### Refractive index, maximum zone-centre phonon frequency without LO shift and volume per atom in a set of crystals of four elements

Using the unnamed code with r2SCAN, the refractive index, maximum zone-centre phonon frequency without LO shift and volume per atom of 7 crystals of four elements were calculated, and they are listed in the following table.

| crystal | structure | long-wavelength refractive index | max. phonon at Γ, no LO shift (cm⁻¹) | volume per atom (Å³) |
|---|---|---|---|---|
| Mg2InAgS4 | I-42m | 2.196 | 344.0 | 23.61 |
| AlAgSiS4 | I-4 | 2.224 | 524.2 | 22.12 |
| Sr2Sb2S3O2 | C2/m | 2.802 | 647.2 | 22.01 |
| Sr2ZnWO6 | I4/m | 2.095 | 846.0 | 12.48 |
| ZrHfGe2O8 | Cm | 1.948 | 892.6 | 12.63 |
| LiCSN | R3m | 1.572 | 2211.1 | 20.42 |
| CuCNO | P6_3mc | 1.953 | 2408.7 | 12.21 |

- As a tendency, the volume per atom decreases as the maximum zone-centre phonon frequency without LO shift increases, so crystals with a higher maximum zone-centre phonon frequency without LO shift mostly show a smaller volume per atom.
- LiCSN and Sr2ZnWO6 break the pattern. The maximum zone-centre phonon frequency without LO shift is 2211.1 cm⁻¹ for LiCSN and 846.0 cm⁻¹ for Sr2ZnWO6, yet the volume per atom of LiCSN, 20.42 Å³, is larger than the 12.48 Å³ of Sr2ZnWO6.
- The largest volume per atom belongs to Mg2InAgS4, at 23.61 Å³, while CuCNO has the smallest, at 12.21 Å³.
- On average, the volume per atom is 22.04 Å³ for the 4 crystals that contain sulfur and 12.44 Å³ for the rest.